**Table of density, density of states near the Fermi level, volume per atom and Fermi velocity for crystals of two elements**

The following 10 crystals of two elements were calculated with vdW-DF-cx in SIESTA, and the table gives their density, density of states near the Fermi level, volume per atom and Fermi velocity.

| crystal | density (g/cm³) | DOS within 0.2 eV of the Fermi level (states/eV per atom) | volume per atom (Å³) | mean Fermi velocity (×10⁵ m/s) |
|---|---|---|---|---|
| LaSc3 (Fm-3m) | 4.32 | 1.56 | 26.33 | 2.46 |
| NbAs (WC type) | 7.95 | 0.20 | 17.53 | 3.31 |
| LaMg (CsCl type) | 4.51 | 0.97 | 30.05 | 3.93 |
| NbW (R-3m) | 13.42 | 1.17 | 17.12 | 4.93 |
| TaRh3 (Cu3Au type) | 14.14 | 0.54 | 14.38 | 5.28 |
| WN (WC type) | 16.08 | 0.50 | 10.22 | 7.22 |
| GePb (zinc blende) | 7.09 | 0.18 | 32.77 | 7.97 |
| LiMg (R-3m) | 1.22 | 0.41 | 21.30 | 9.04 |
| Ga2Pt (antifluorite) | 10.39 | 0.41 | 17.82 | 10.05 |
| ZnCu (CsCl type) | 8.67 | 0.24 | 12.34 | 13.10 |

The density ranges from 1.22 g/cm³ for LiMg to 16.08 g/cm³ for WN. In general, the density is lower where the volume per atom is larger. The relation is a tendency, not a rule. The tendency does not hold for GePb compared with LiMg. With a larger volume per atom (32.77 Å³, against 21.30 Å³ for LiMg), GePb has a higher density, 7.09 g/cm³ against 1.22 g/cm³. Density is mean atomic mass over volume per atom. For GePb the volume per atom is larger than for LiMg, but the mean atomic mass is higher, 139.9 u against 15.6 u, and this makes GePb the denser crystal.